Electron affinity, band gap and ionisation energy of films that contain antimony

Table of electron affinity, band gap and ionisation energy for 12 films that contain antimony. The calculations were done in VASP with SCAN. All geometries had been relaxed with PBE before this step.

```
crystal          crystal structure                     film  electron affinity (eV)  band gap (eV)  ionisation energy (eV)
In2SbAs(110)                     –   9 Å, As at the surface                     4.2           0.64                   4.875
GaSb(110)                        –  11 Å, Sb at the surface                     4.2           0.46                   4.632
Al2SbAs(11-20)                 R3m                    8.5 Å                     4.2           1.13                   5.293
Al3Sb2As(11-20)               P3m1                    8.6 Å                     4.2           1.05                   5.211
Al2InSb3(11-20)               P3m1                    9.0 Å                     4.0           0.97                   4.962
InSb(110)                        –   9 Å, Sb at the surface                     4.0           0.74                   4.701
GaInSbAs(11-20)               P3m1                    8.7 Å                     4.0           1.10                   5.057
LiZnSb(10-10)               P6_3mc                   15.5 Å                     4.0           0.40                   4.349
Ga5Sb2As3(010)                  Cm                    4.2 Å                     3.9           1.33                   5.206
KSbSe2(001)                   P2/c                   18.8 Å                     3.9           1.22                   5.092
AlInBiSb(11-20)                R3m                    4.6 Å                     3.8           1.10                   4.929
Li2AgSb(100)                  Cmcm                    8.1 Å                     2.9           0.57                   3.511
```

The band gap of Ga5Sb2As3(010) is largest in the table at 1.33 eV, while that of LiZnSb(10-10) is smallest at 0.40 eV. Roughly speaking, ionisation energy follows band gap: a larger band gap mostly goes with a higher ionisation energy. Not every pair follows it. For Ga5Sb2As3(010) the band gap is 1.33 eV and for Al2SbAs(11-20) it is 1.13 eV, but the ionisation energy of Ga5Sb2As3(010) (5.206 eV) is lower than that of Al2SbAs(11-20) (5.293 eV).